The following table contains the maximum atomic spin moment, formation energy and volume per atom of 14 crystals that contain iron. These values were obtained by calculation with PBE+U, run in VASP 6.6.1.

```
crystal      structure  max. spin moment of an atom (μB)  formation energy (eV/atom)  volume per atom (Å³)
MnFeF5            C2/c                              4.65                       −2.79                 13.72
Cs2LiFeF6        P-3m1                              4.40                       −2.97                 18.31
V3Zn2FeO8         C2/m                              4.28                       −2.21                 11.19
Ca2FeSbO6       P2_1/m                              4.27                       −2.54                 12.09
Cr3FeO7            R-3                              4.21                       −1.94                 11.65
K2In2Fe2O7       P-31m                              4.18                       −1.85                 14.42
KV2FeO6           P4mm                              4.17                       −2.12                 14.79
Rb4MgFe3F12       C222                              3.80                       −2.98                 14.98
BaFeF4          Cmc2_1                              3.77                       −3.41                 15.99
K2Fe2Ge2O7          Cm                              3.75                       −1.95                 13.16
Li2FeGe2O6        Fdd2                              3.72                       −2.14                 12.91
VCrFeO4           Imma                              3.72                       −2.22                 11.28
Rb2Zn2FeO4        C2/c                              3.69                       −1.58                 16.51
BaLa2FeO5       P4/mbm                              3.69                       −3.12                 15.91
```

Within this table, the maximum atomic spin moment showed no consistent dependence on the volume per atom.